Here 11 single layers appear with their electron affinity, band gap and ionisation energy, each computed with HSE06 using VASP. All structures were relaxed with PBE before these calculations.

| crystal | electron affinity (eV) | band gap (eV) | ionisation energy (eV) |
|---|---|---|---|
| TlI | 2.33 | 3.5 | 5.82 |
| ZnS | 2.93 | 3.8 | 6.76 |
| Zr2PtSnSe8 | 5.19 | 0.9 | 6.12 |
| BiSbI2Br4 | 4.07 | 3.1 | 7.17 |
| ZnO | 3.02 | 2.2 | 5.23 |
| LiAlI4 | 4.13 | 2.6 | 6.68 |
| ZnSe | 4.61 | 0.9 | 5.52 |
| La2Se2O | 4.23 | 1.0 | 5.21 |
| Sc2Ge2S5 | 4.83 | 1.5 | 6.33 |
| CuCl | 3.57 | 3.3 | 6.88 |
| ZnCdBr4 | 3.47 | 4.5 | 7.99 |

Crystals with a larger band gap mostly have a smaller electron affinity. BiSbI2Br4 breaks the pattern relative to ZnO. Its band gap is larger (3.1 eV against 2.2 eV), and still its electron affinity is larger (4.07 eV against 3.02 eV).

ZnCdBr4 and TlI also break the tendency: ZnCdBr4 has the larger band gap (4.5 eV against 3.5 eV), yet its electron affinity is larger than that of TlI (3.47 eV against 2.33 eV). Crystals that contain selenium (3 of them) reach a mean electron affinity of 4.68 eV, against 3.54 eV for the rest. The electron affinity peaks at 5.19 eV for Zr2PtSnSe8 and bottoms out at 2.33 eV for TlI.